## Table of maximum zone-centre phonon frequency without LO shift and elastic constant C44 for crystals that contain nitrogen

The table below lists the maximum zone-centre phonon frequency without LO shift and elastic constant C44 of 11 crystals that contain nitrogen, as calculated with PET-OMat-S in UPET 0.3.1.

```
crystal    structure  max. phonon at Γ, no LO shift (cm⁻¹)  C44 (GPa)
TiCrN2         P-3m1                                   570     155.41
ZrMo5N6        P-3m1                                   524     151.55
Cr3W2N5        P-6m2                                   592      68.24
Ta2NbCN2        P3m1                                   664     167.60
HfCuN2      I4_1/amd                                   616      63.60
Al2Ga3P4N        R3m                                   675      42.65
YTi3N4         Pm-3m                                   678     128.21
Hf3Mo2N5        R-3m                                   578     190.37
Hf4Cr2CN       P-3m1                                   547      59.75
YAlN2          P-6m2                                   639     107.28
ZnGeN2         I-42d                                   713     135.16
```

The lowest maximum zone-centre phonon frequency without LO shift was calculated for ZrMo5N6, 524 cm⁻¹, whereas ZnGeN2 reaches the highest maximum zone-centre phonon frequency without LO shift in the set, 713 cm⁻¹. No clear relation between maximum zone-centre phonon frequency without LO shift and elastic constant C44 is apparent in this table. Al2Ga3P4N and YTi3N4 have nearly the same maximum zone-centre phonon frequency without LO shift (675 cm⁻¹ and 678 cm⁻¹) but clearly different elastic constants C44 (42.65 GPa and 128.21 GPa). The 3 crystals that contain chromium have a mean maximum zone-centre phonon frequency without LO shift of 570 cm⁻¹, against 636 cm⁻¹ for the rest.